For 10 films that contain indium, the ionisation energy, surface energy, electron affinity and band gap were calculated with PBE in the unnamed code, and the results are collected below.

| crystal | crystal structure | film | ionisation energy (eV) | surface energy (J/m²) | electron affinity (eV) | band gap (eV) |
|---|---|---|---|---|---|---|
| ScInN2(11-20) | P3m1 | 7.1 Å | 4.6 | 1.38 | 3.3 | 1.3 |
| GaIn2Sb2As(010) | Cm | 6.7 Å | 4.7 | 0.42 | 4.4 | 0.4 |
| AlIn2As2N(100) | Imm2 | 7.7 Å | 4.8 | 0.27 | 4.6 | 0.2 |
| InAs(110) | zinc blende | 15.3 Å | 4.8 | 0.45 | 4.4 | 0.4 |
| In2AsP(110) | I-42d | 17.2 Å | 5.0 | 0.52 | 4.4 | 0.6 |
| Al3InSb2P2(010) | Cm | 6.3 Å | 5.2 | 0.60 | 4.8 | 0.4 |
| GaInN2(11-20) | R3m | 8.5 Å | 5.2 | 1.24 | 4.6 | 0.6 |
| AlGaIn2P4(11-20) | P3m1 | 6.1 Å | 5.6 | 0.61 | 4.4 | 1.2 |
| ScInCdO4(11-20) | R3m | 7.0 Å | 5.6 | 0.89 | 4.1 | 1.5 |
| LiInSe2(010) | Pna2_1 | 17.1 Å | 6.0 | 0.34 | 4.3 | 1.7 |

The band gap ranges from 0.2 eV for AlIn2As2N(100) up to 1.7 eV for LiInSe2(010). Crystals with a larger electron affinity tend to have a smaller band gap.

GaInN2(11-20) and GaIn2Sb2As(010) provide a counterexample. The electron affinity of GaInN2(11-20) is larger (4.6 eV against 4.4 eV), but the band gap of GaInN2(11-20) is larger (0.6 eV against 0.4 eV). The comparison of LiInSe2(010) and ScInN2(11-20) gives one more exception, because LiInSe2(010) has the larger electron affinity (4.3 eV against 3.3 eV) and still a band gap that is larger, namely 1.7 eV for LiInSe2(010) compared with 1.3 eV for ScInN2(11-20). The 4 crystals that contain arsenic have a mean band gap of 0.4 eV, against 1.1 eV for the others.